# Computed energy above the bulk, minimum direct gap and electron affinity of selected sheets that contain platinum

For 13 sheets that contain platinum, we calculated the energy above the bulk, minimum direct gap and electron affinity with r2SCAN+D3(BJ), using VASP, and collect the results in the following table.

| crystal | form | energy above the bulk (J/m²) | minimum direct gap (eV) | electron affinity (eV) |
|---|---|---|---|---|
| ZrPtSn2Se8 | 2 layers | 0.3 | 0.70 | 5.431 |
| PtSe2 | 3 layers | 0.5 | 0.94 | 4.729 |
| PtSeS | 4 layers | 0.5 | 1.05 | 5.218 |
| HfPtS4 | single layer | 0.3 | 1.38 | 5.236 |
| Zr2PtSnS8 | 2 layers | 0.3 | 1.43 | 5.376 |
| PtSnSe2S2 | 2 layers | 0.3 | 1.48 | 4.806 |
| Pt2SnSe4S2 | 2 layers | 0.3 | 1.50 | 4.536 |
| PdPt3S8 | single layer | 0.4 | 1.59 | 5.163 |
| HfPt2S6 | single layer | 0.3 | 1.80 | 4.665 |
| Pt2Sn3S10 | 2 layers | 0.3 | 1.89 | 4.828 |
| PtSnS4 | single layer | 0.3 | 1.99 | 4.925 |
| PtSn2S6 | single layer | 0.3 | 2.23 | 4.873 |
| PtO2 | 3 layers | 0.5 | 2.32 | 5.532 |

At the two ends of the range in electron affinity are PtO2, with 5.532 eV, and Pt2SnSe4S2, with 4.536 eV. We find no clear connection between the electron affinity and the energy above the bulk for these crystals. PtSeS and HfPtS4 have nearly the same electron affinity (5.218 eV and 5.236 eV), but their energy above the bulk differs clearly: 0.5 J/m² for PtSeS and 0.3 J/m² for HfPtS4.